We calculated the mean nearest-neighbour distance and work function of 10 films with (11-20) faces. The method was PBE, and the program was Quantum ESPRESSO 7.5.

```
crystal         crystal structure                    film  mean nearest-neighbour distance (Å)  work function (eV)
B2PN(11-20)                   R3m                  10.2 Å                                1.644                4.76
Nb2CO(11-20)                P-6m2                   4.5 Å                                2.131                3.67
GePb2C(11-20)                 R3m                   6.2 Å                                2.188                3.44
Ni2SeS(11-20)               P-6m2                   7.1 Å                                2.254                4.84
TiTaAlC(11-20)                R3m                   9.2 Å                                2.272                3.57
PdRuSi4(11-20)               R-3m                   4.0 Å                                2.418                4.68
CuPt(11-20)               WC type                   6.8 Å                                2.569                4.75
Rh(11-20)                       –  8 Å, Rh at the surface                                2.592                4.55
AlAg(11-20)               WC type                   8.9 Å                                2.710                4.09
Pb2TeSe(11-20)               R-3m                   6.8 Å                                3.077                4.42
```

In this table, the work function and the mean nearest-neighbour distance show no clear relation. The work function averages 3.56 eV over the 3 crystals that contain carbon. Over the other crystals it averages 4.58 eV. The work function is largest for Ni2SeS(11-20) (4.84 eV) and smallest for GePb2C(11-20) (3.44 eV). The work function is almost equal for B2PN(11-20) (4.76 eV) and CuPt(11-20) (4.75 eV). The mean nearest-neighbour distance is not: 1.644 Å for B2PN(11-20), 2.569 Å for CuPt(11-20).